## Maximum shift of a host atom and defect formation energy across boron interstitials

The table we put together listed the maximum shift of a host atom and defect formation energy of 7 boron interstitials, all calculated with PET-OMAD-S in UPET.

```
crystal,crystal structure,defect,max. shift of a host atom (Å),defect formation energy (eV)
RuO2,P4_2/mnm,"B interstitial, cell of 25 atoms",0.323,-1.419
Zr4HfTiSi4,P4/m,"B interstitial, cell of 31 atoms",0.259,-0.705
Li2InPb,P4/mmm,"B interstitial, cell of 33 atoms",0.479,2.562
Al12W,Im-3,"B interstitial, cell of 27 atoms",0.179,0.839
Al9CuAg2,P4/mmm,"B interstitial, cell of 25 atoms",0.146,0.781
InC,rock salt,"B interstitial, cell of 33 atoms",0.733,-0.523
Pd,I4/mmm,"B interstitial, +1% biaxial strain in the (001) plane, cell of 28 atoms",0.100,-1.021
```

The largest maximum shift of a host atom in the table belonged to the B interstitial in InC (0.733 Å), and the smallest maximum shift of a host atom belonged to the B interstitial in Pd (0.100 Å). Here defect formation energy did not follow maximum shift of a host atom in either direction in any clear way.